# A table of band gaps for crystals of space group P2_1/c

For 7 crystals of space group P2_1/c, we calculated the band gaps using r2SCAN as implemented in VASP 6.6.1, and the results are collected here. We used structures previously relaxed at the PBEsol level. The mean atomic mass is set by the formula, not by the calculations.

```json
[
  {"crystal": "RuSbTe", "mean atomic mass (u)": 116.8, "band gap (eV)": 0.8},
  {"crystal": "ZrHfS4", "mean atomic mass (u)": 66.3, "band gap (eV)": 0.7},
  {"crystal": "PtI2", "mean atomic mass (u)": 149.6, "band gap (eV)": 1.2},
  {"crystal": "TiSiGe", "mean atomic mass (u)": 49.5, "band gap (eV)": 0.0},
  {"crystal": "OsSbSe", "mean atomic mass (u)": 130.3, "band gap (eV)": 1.3},
  {"crystal": "Ca2ZrHfTe6", "mean atomic mass (u)": 111.5, "band gap (eV)": 0.4},
  {"crystal": "HfTaO4", "mean atomic mass (u)": 70.6, "band gap (eV)": 0.0}
]
```

The mean atomic mass and the band gap broadly rise together: where the mean atomic mass is higher, the band gap is mostly larger. PtI2 and OsSbSe go against this trend: PtI2 has the higher mean atomic mass of the two (149.6 u against 130.3 u), yet its band gap is smaller (1.2 eV against 1.3 eV). The 3 crystals that contain hafnium have a mean band gap of 0.4 eV, compared with 0.8 eV for the rest.